Listed below are the Drude plasma energy and density of 10 crystals that contain boron, as calculated using PBEsol and the VASP 6.6.1 code.

```
crystal    structure  Drude plasma energy (eV)  density (g/cm³)
Sc3InB         Pm-3m                      2.60              4.3
LuFe2B2C      I4/mmm                      3.96              8.5
Li2YB2C       I4/mmm                      4.02              3.0
Mg2Ni3B         R-3m                      4.03              5.7
YNi2SiB2      I4/mmm                      4.74              5.6
LuNi2SiB2     I4/mmm                      4.78              7.7
YNi2GeB2      I4/mmm                      4.80              6.5
ReB2            R-3m                      6.07             13.0
HfNbB4          Immm                      6.65              9.3
HfB        rock salt                      7.14             11.4
```

The data suggest that the Drude plasma energy is generally higher in crystals whose density is higher. Not all crystals follow this pattern. The density is higher for LuFe2B2C (8.5 g/cm³) than for YNi2SiB2 (5.6 g/cm³), whereas the Drude plasma energy of LuFe2B2C (3.96 eV) is lower than that of YNi2SiB2 (4.74 eV).